We start with 11 crystals that contain magnesium. Their minimum direct gaps were calculated with HSE06+D3(BJ) in VASP, and the table shows the results. Keep in mind that a different method, r2SCAN, was used to relax the crystal structures before these calculations were done. Do not mistake the mean atomic mass for a computed property, because it comes straight from the formula of each crystal.

```
crystal          structure  minimum direct gap (eV)  mean atomic mass (u)
MgO            zinc blende                    5.289                 20.15
MgZnSi2O6             C2/c                    6.182                 24.18
MgZnO2                R-3m                    4.818                 30.42
MgZn5O6               C222                    2.799                 37.27
MgSnO3                 R32                    4.074                 38.20
Mg5TeSeS3             Imm2                    2.936                 42.43
Mg4TeSeS2             P3m1                    2.298                 45.99
Mg5Zn3Se4S4             Cm                    3.038                 47.61
MgAg2HgAs2S6            P1                    2.550                 65.24
Mg2Pb         antifluorite                    0.705                 85.27
MgHgSe2               P3m1                    1.152                 95.71
```

If you sort the table by minimum direct gap, you will find that a larger minimum direct gap generally means a lower mean atomic mass. Look at Mg5Zn3Se4S4 and MgZn5O6 to see that the rule is not strict: Mg5Zn3Se4S4 has a larger minimum direct gap (3.038 eV against 2.799 eV), but a higher mean atomic mass (47.61 u against 37.27 u). MgZnSi2O6 stands out with the largest minimum direct gap in the table (6.182 eV), while the smallest minimum direct gap belongs to Mg2Pb (0.705 eV).